## Calculated change in volume per atom, maximum atomic spin moment and substitution energy of point defects in crystals that contain oxygen

For 10 point defects in crystals that contain oxygen, the change in volume per atom, maximum atomic spin moment and substitution energy were calculated with r2SCAN+D3(BJ) in the unnamed code. The results follow.

| crystal | crystal structure | defect | change in volume (%) | max. spin moment of an atom (μB) | substitution energy (eV) |
|---|---|---|---|---|---|
| GeO2 | P4_12_12 | In-doped, cell of 24 atoms | -3.999 | 0.44 | 3.4 |
| SrO2 | Cmcm | Y-doped, cell of 36 atoms | -1.353 | 0.49 | -1.9 |
| ZrO2 | P2_1/c | Ru-doped, cell of 24 atoms | -0.572 | 1.25 | 9.1 |
| Ba2LaTaO6 | R-3 | Mo-doped, cell of 40 atoms | -0.460 | 0.59 | 4.1 |
| TiO2 | I4_1/amd | Cu-doped, cell of 54 atoms | -0.299 | 0.52 | 10.5 |
| ScGaCu2O4 | P-3m1 | Zn-doped, cell of 32 atoms | 0.822 | 0.12 | 1.6 |
| Ta2O5 | Cmmm | Na-doped, cell of 28 atoms | 1.078 | 0.74 | 12.5 |
| Al2O3 | R-3c | Ru-doped, cell of 70 atoms | 1.112 | 0.69 | 7.2 |
| SrSiO3 | cubic perovskite | H-doped, cell of 40 atoms | 1.582 | 0.16 | 6.0 |
| CaTa4O11 | P6_322 | Hf-doped, cell of 32 atoms | 1.914 | 0.41 | 1.1 |

A larger maximum atomic spin moment generally goes with a higher substitution energy. Y-doped SrO2 and H-doped SrSiO3 depart from this. Y-doped SrO2 has the larger maximum atomic spin moment (0.49 μB against 0.16 μB), yet its substitution energy is lower (-1.9 eV against 6.0 eV). No crystal in the table exceeds the substitution energy of Na-doped Ta2O5, which is 12.5 eV. None falls below that of Y-doped SrO2, which is -1.9 eV. The defects are neutral. Their energies refer to atoms exchanged with the pure elements.